Computed values of layer spacing and mean nearest-neighbour distance for sheets that contain indium

The layer spacing and mean nearest-neighbour distance of 20 sheets that contain indium were obtained from PET-OMat-S+D3(BJ) calculations run in UPET, and the results are tabulated here.

```
crystal                                 form  layer spacing (Å)  mean nearest-neighbour distance (Å)
AlInO3                turned 180°, O over Al             7.3248                                1.982
InCuP2Se6                           2 layers             6.4220                                2.281
AlInS3                              3 layers             8.8955                                2.402
Ga5InSe4S2                          2 layers             7.9500                                2.425
GaInS2                              3 layers             7.8670                                2.446
InS                       parallel, S over S             8.7786                                2.536
In2S3                               2 layers             8.8539                                2.583
GaIn5Se5S                           2 layers             8.2495                                2.584
AlGaIn2Te2Se2                       2 layers             8.3783                                2.584
In2SeS               turned 180°, Se over In             8.2233                                2.601
GaInTeS                  parallel, S over Ga             8.1003                                2.604
In4Te3S3                            2 layers             9.5798                                2.617
Ga3In3Te4Se2                        2 layers             7.4355                                2.631
In4TeSe2S                           2 layers             8.3955                                2.646
InSe           turned 180°, Se over a hollow             8.2322                                2.665
In2TeSe                             2 layers             8.5602                                2.729
InCuTe2                             3 layers             5.8424                                2.782
InTe                                3 layers             8.7437                                2.823
In2Te5                              2 layers             6.7139                                2.826
InSbTe2Se                           2 layers             9.3934                                2.915
```

The mean nearest-neighbour distance and the layer spacing appeared unrelated across the table. The calculated mean nearest-neighbour distance was largest for InSbTe2Se (2.915 Å) and smallest for AlInO3 (1.982 Å).